Calculated formation energy and density for crystals of space group C2/m

Using GPAW 26.7.0 with PBEsol, the formation energy and density were calculated for 10 crystals of space group C2/m. The table shows the results.

| crystal | formation energy (eV/atom) | density (g/cm³) |
|---|---|---|
| GePb3 | 0.1048 | 10.6 |
| Al6In | 0.0676 | 3.7 |
| Al5Ga3 | 0.0224 | 4.3 |
| Au2P3 | -0.1202 | 8.6 |
| Bi2Sb2Te3Se3 | -0.2315 | 7.1 |
| BiS2 | -0.3326 | 6.5 |
| Sb4N3F3 | -0.5798 | 6.4 |
| HfTa3C2 | -0.6353 | 14.6 |
| YSc3In2P5N | -0.8925 | 4.6 |
| NaLi2Y3S6 | -1.9130 | 3.4 |

Looking at the density column, the highest value belongs to HfTa3C2 (14.6 g/cm³) and the lowest to NaLi2Y3S6 (3.4 g/cm³). Sorting by density does not bring the formation energy into any recognisable order for this set.